**Calculated bulk modulus, Debye temperature and band gap for crystals of three elements**

We ran PBE+D3 calculations in CP2K 2026.2 for 12 crystals of three elements. The table shows the resulting bulk modulus, Debye temperature and band gap.

| crystal | bulk modulus (GPa) | elastic Debye temperature (K) | band gap (eV) |
|---|---|---|---|
| Mg3CdO4 (Pm-3m) | 136.78 | 634 | 0.9 |
| MgCd3O4 (Pm-3m) | 128.51 | 398 | 0.0 |
| TeSO6 (R-3) | 115.31 | 719 | 0.9 |
| LiAgS (half-Heusler) | 58.50 | 247 | 0.6 |
| Cd4SeS3 (P-43m) | 57.20 | 198 | 0.9 |
| GaAgSe2 (I-42d) | 57.10 | 196 | 0.3 |
| Cd4Se3S (P-43m) | 52.53 | 180 | 0.7 |
| LiAgH2 (R-3m) | 35.73 | 292 | 0.8 |
| NaLiS (half-Heusler) | 35.37 | 381 | 3.2 |
| H4NF (P6_3mc) | 34.59 | 376 | 9.1 |
| Hg3SeS2 (C2) | 22.08 | 143 | 0.8 |
| CsRbCl2 (R-3m) | 11.81 | 142 | 4.7 |

The bulk modulus tends to follow the Debye temperature. Higher values of one mostly come with higher values of the other. NaLiS breaks the pattern when set beside Cd4SeS3. Its Debye temperature is higher (381 K against 198 K). Its bulk modulus, however, is lower (35.37 GPa against 57.20 GPa). Mg3CdO4 has the highest bulk modulus here (136.78 GPa). CsRbCl2 has the lowest (11.81 GPa). Averaged over the 3 crystals that contain oxygen, the bulk modulus is 126.87 GPa. For the rest it is 40.55 GPa.